**Minimum direct gap and electron affinity of films with (001) faces**

The minimum direct gap and electron affinity of 10 films with (001) faces are tabulated below. I obtained them from calculations with PBE, carried out in SIESTA.

```
crystal,crystal structure,film,minimum direct gap (eV),electron affinity (eV)
Si2Sn3O10(001),–,"8 Å, Si at the surface",0.255,7.56
GeSnO4(001),P2_1/c,5.1 Å,0.933,6.28
BaMgAg2O4(001),–,"9 Å, Mg at the surface",0.434,4.44
InAuCl2(001),–,"9 Å, Au at the surface",2.866,3.84
Na4SnS4(001),P-42_1c,14.0 Å,2.057,3.65
Ge(001),diamond,"5.8 Å, H-capped",1.807,3.31
MgTi2O5(001),Cmcm,5.1 Å,3.026,3.05
ZrTiO4(001),P2/c,5.1 Å,2.954,3.02
YTaO4(001),P2_1/c,11.3 Å,3.947,2.14
HfO2(001),rutile,14.6 Å,3.621,1.73
```

The data show an inverse link between minimum direct gap and electron affinity, although some crystals may not follow it. Not every crystal fits. Compared with Ge(001), InAuCl2(001) has a larger minimum direct gap (2.866 eV versus 1.807 eV) but a larger electron affinity (3.84 eV versus 3.31 eV). I find the largest minimum direct gap for YTaO4(001), 3.947 eV, and the smallest minimum direct gap for Si2Sn3O10(001), 0.255 eV. Averaged over the 3 crystals that contain tin, the minimum direct gap is 1.082 eV, against 2.665 eV for the rest.